The table contains 11 crystals that contain gallium. For each crystal it shows the mean nearest-neighbour distance and band gap, calculated with PBE in VASP.

| crystal | structure | mean nearest-neighbour distance (Å) | band gap (eV) |
|---|---|---|---|
| Al3GaIn2N6 | P31c | 1.954 | 1.4 |
| AlGa4In3O12 | P-3m1 | 2.001 | 1.6 |
| CsGaF4 | I-4m2 | 2.025 | 5.5 |
| Y3Sc2GaN6 | P4mm | 2.221 | 0.3 |
| AlGa2Sb2N | Imm2 | 2.348 | 0.0 |
| Ga3SbAsP | Cm | 2.461 | 0.0 |
| MnGaPtRu | F-43m | 2.643 | 0.0 |
| HfGaHg | P-6m2 | 2.800 | 0.0 |
| SrAl3Ga | F222 | 2.803 | 0.0 |
| YGaSn | P-62m | 2.821 | 0.0 |
| GaInTeSe | P2/m | 2.915 | 0.0 |

The mean nearest-neighbour distance is largest for GaInTeSe, at 2.915 Å, and smallest for Al3GaIn2N6, at 1.954 Å. In general, the mean nearest-neighbour distance is smaller where the band gap is larger, although there are exceptions. CsGaF4 and Al3GaIn2N6 do not follow this tendency. CsGaF4 has the larger band gap (5.5 eV against 1.4 eV), but its mean nearest-neighbour distance is larger (2.025 Å against 1.954 Å).